Using Quantum ESPRESSO with PBE, we computed maximum gap near the Fermi level and substitution energy for 9 lanthanum-doped crystals. The values follow.

```
crystal,crystal structure,defect,max. gap near the Fermi level (eV),substitution energy (eV)
ZnCdO2,P3m1,"La-doped, cell of 36 atoms",0.26,-4.8
Zn2CdO3,P3m1,"La-doped, cell of 24 atoms",0.41,-4.4
ScIn3O6,R3,"La-doped, cell of 30 atoms",1.95,-4.3
SrTiO3,P4/mmm,"La-doped, +1% biaxial strain in the (001) plane, cell of 30 atoms",2.04,-1.0
Y2TaNbO8,C2,"La-doped, cell of 24 atoms",3.70,0.4
Y3ScO6,R3,"La-doped, cell of 30 atoms",4.45,0.4
BaSnS2,P2_1/c,"La-doped, cell of 32 atoms",1.45,0.6
ZrHfO4,P-4m2,"La-doped, cell of 24 atoms",4.05,2.7
Hf3TiO8,I-42m,"La-doped, cell of 24 atoms",3.48,2.9
```

Where the substitution energy is higher, the maximum gap near the Fermi level is usually larger too. An exception: La-doped Hf3TiO8 has the higher substitution energy (2.9 eV against 0.4 eV for La-doped Y3ScO6) but a smaller maximum gap near the Fermi level (3.48 eV against 4.45 eV). Likewise, La-doped BaSnS2 has a higher substitution energy than La-doped SrTiO3 (0.6 eV versus −1.0 eV) but a smaller maximum gap near the Fermi level (1.45 eV versus 2.04 eV). The substitution energy spans from −4.8 eV for La-doped ZnCdO2 to 2.9 eV for La-doped Hf3TiO8.

These defects carry no charge, and their energies assume atoms exchanged with the pure elements.